Calculated work function and density of states near the Fermi level of films that contain silicon

This table contains the work function and density of states near the Fermi level of 18 films that contain silicon. All values were obtained from calculations with PBE in CP2K. Prior to these calculations, the crystal structures were relaxed with PBEsol.

```
crystal,crystal structure,film,work function (eV),DOS within 0.2 eV of the Fermi level (states/eV per atom)
BaPtSi(001),P2_13,13.3 Å,3.002,0.43
HfTa2Si6(001),C222,6.6 Å,4.223,0.93
SiGeC(11-20),P3m1,6.6 Å,4.274,0.21
Pd4SiGe(100),C2/m,13.2 Å,4.382,0.28
PtRuRe2Si2(100),Pmn2_1,7.9 Å,5.101,0.70
Hf2W5Si5Ge3(001),–,"12 Å, Hf at the surface",3.547,0.91
ScCo2Si2(100),I4/mmm,3.7 Å,4.482,0.91
ZrHfSi2(100),P2_1/c,12.2 Å,4.408,0.47
Fe2Pt3Si(110),–,"11 Å, Si at the surface",4.853,0.51
TiSi2(010),Fddd,6.1 Å,4.845,0.60
LiCo2CuSi4(010),–,"11 Å, Li at the surface",2.515,0.41
TiSi(010),Cmmm,6.2 Å,3.627,0.72
ZrHfSiGe(100),Pmn2_1,7.6 Å,3.533,0.48
Ni2SiGe(010),P2_1/m,6.7 Å,4.720,0.43
ZrTiSi2(100),Pmn2_1,7.4 Å,3.812,0.60
TiSiGe(001),C2/c,4.3 Å,4.020,0.76
WSiC2(11-20),P3m1,6.2 Å,4.853,0.28
TiMoSi2(100),Pmn2_1,7.9 Å,4.336,0.71
```

The work function ranges from 2.515 eV for LiCo2CuSi4(010) to 5.101 eV for PtRuRe2Si2(100). No clear connection between the density of states near the Fermi level and the work function can be discerned in these data.